Using GPAW and WC, I worked out the minimum direct gaps of 13 crystals that contain arsenic. The results are gathered in the table. The geometries were relaxed beforehand, using r2SCAN. The mean atomic mass is not a result of the calculations. I read it off the formula. Calculations like these cannot tell us whether all of these crystals can actually be made, and some of them exist only on paper.

```
crystal	structure	minimum direct gap (eV)	mean atomic mass (u)
FeAsSe	P2_1/c	0.622	70
AlIn2As3	Pm	0.169	80
Al6As5P	Cm	1.692	47
TaNb2AsO10	Pm	2.204	43
SiGeAs2O	P2_1	1.129	53
ScAsO4	I4_1/amd	3.864	31
SrMg2As2	P-3m1	1.467	57
Sr3As4	Fdd2	0.826	80
BAs	wurtzite	2.229	43
AlGaSbAs	R3m	0.350	73
Al2GaSb2As	Imm2	0.492	74
AlInAsP	Pmn2_1	1.130	62
Al2SbAs	Pmn2_1	0.840	63
```

ScAsO4 has the largest minimum direct gap here (3.864 eV), while AlIn2As3 sits at the other end with 0.169 eV. As a rule of thumb, the minimum direct gap and the mean atomic mass pull in opposite directions here: where the minimum direct gap is larger, the mean atomic mass tends to be lower. The rule does not hold for Sr3As4 compared with AlGaSbAs. Its minimum direct gap is larger (0.826 eV versus 0.350 eV), but its mean atomic mass is higher (80 u versus 73 u). On average, the minimum direct gap is 2.399 eV for the 3 crystals that contain oxygen and 0.982 eV for the rest.